Density and mean nearest-neighbour distance for a set of crystals that contain sulfur

The table below lists the density and mean nearest-neighbour distance of 18 crystals that contain sulfur, as calculated with LDA in Quantum ESPRESSO 7.5. Unlike the other columns, the mean atomic mass is obtained from the formula alone and was not calculated.

```
crystal	mean atomic mass (u)	density (g/cm³)	mean nearest-neighbour distance (Å)
TaS (WC type)	107	12.00	2.48
ReWTe2S2 (P-6m2)	115	9.28	2.54
WMoSe2S2 (P3m1)	84	7.62	2.43
TaS2 (CdI2 type)	82	7.59	2.44
SnPb2S3 (P-3m1)	105	7.18	2.88
NbS (WC type)	62	6.96	2.49
YPbS2 (P4/mmm)	90	6.66	2.82
Ba2MgSO6 (Fm-3m)	43	6.22	1.95
Sr2ZrHfS2O4 (I4/m)	57	5.83	2.31
Sn3SeS2 (P-3m1)	83	5.79	2.87
Ga2HgS4 (I-4)	67	5.20	2.30
Zn8SeS7 (P3m1)	52	4.54	2.30
Zn2AlAgS4 (I-42m)	49	4.23	2.29
RbLaS2 (R-3m)	72	4.17	2.97
ZrTiS4 (P-4m2)	45	4.03	2.46
BeCuS2 (P-4m2)	34	3.80	2.10
LiCrS2 (P-3m1)	31	3.49	2.41
Na2S (antifluorite)	26	1.99	2.77
```

The highest density in the table is found for TaS, at 12.00 g/cm³, and the lowest density for Na2S, at 1.99 g/cm³. On the whole, a higher density is accompanied by a higher mean atomic mass, though some exceptions occur. If Ba2MgSO6 is compared with RbLaS2, the tendency is seen to be reversed. The density of Ba2MgSO6 (6.22 g/cm³) is higher than that of RbLaS2 (4.17 g/cm³), whereas its mean atomic mass (43 u) is lower than that of RbLaS2 (72 u). Although the atoms of RbLaS2 are heavier, RbLaS2 is the less dense of the two. This is explained by the volume per atom: 28.71 Å³ for RbLaS2 against 11.40 Å³ for Ba2MgSO6. Since density is mean atomic mass divided by volume per atom, the larger volume more than makes up for the heavier atoms.